**Crystals of space group P-4m2: calculated band gaps**

For 12 crystals of space group P-4m2, the band gaps listed here were calculated with HSE06@PBE, using GPAW. The structures used here had been relaxed beforehand with PBEsol. As for the mean atomic mass, it follows from the formula and involves no calculation.

```
crystal	band gap (eV)	mean atomic mass (u)
MgZnS2	3.792	38.5
Si5Ge3	1.023	44.8
Ba2Na2H3F3	4.549	38.1
Hf2GeSnO8	5.714	56.4
MgCdS2	3.113	50.2
Zn2SeS	2.731	60.4
GaAl3N4	4.551	25.8
Mg2ZnCdTe4	2.303	92.1
ZrHfO4	6.294	55.6
Al3GaIn2P6	2.248	47.2
Al4Sb3P	1.403	63.0
Hf4Si2GeSnO16	5.587	50.7
```

The band gap ranges from 1.023 eV for Si5Ge3 to 6.294 eV for ZrHfO4. In this table the band gap and the mean atomic mass show no clear relation. Splitting the table, the 3 crystals that contain hafnium average 5.865 eV in band gap, and the rest 2.857 eV.